Calculations with WC in SIESTA 5.4.2 supply the volume per atom, formation energy and density of states near the Fermi level of 6 crystals of space group P3m1, and the table collects the results. Unlike the other columns, the mean atomic mass is not computed from the calculations. It is fixed by the formula alone.

| crystal | volume per atom (Å³) | mean atomic mass (u) | formation energy (eV/atom) | DOS within 0.2 eV of the Fermi level (states/eV per atom) |
|---|---|---|---|---|
| AlGa2InAs2N2 | 17.929 | 57.39 | -0.1379 | 0.199 |
| InNiCu | 14.541 | 79.02 | 0.2591 | 0.517 |
| InCoNi2Sb | 15.338 | 82.58 | 0.0480 | 0.808 |
| Mn2Zn2Te3Se | 22.241 | 87.80 | -0.1295 | 0.324 |
| In2SbP | 30.212 | 95.59 | -0.0652 | 0.062 |
| AlGaBi2 | 32.473 | 128.67 | 0.0881 | 0.043 |

The table suggests that the density of states near the Fermi level runs against the volume per atom, so that a larger volume per atom generally goes along with a lower density of states near the Fermi level. A counterexample is provided by InCoNi2Sb, whose volume per atom of 15.338 Å³ is larger than the 14.541 Å³ of InNiCu, while its density of states near the Fermi level (0.808 states/eV per atom) is nevertheless higher than the 0.517 states/eV per atom of InNiCu.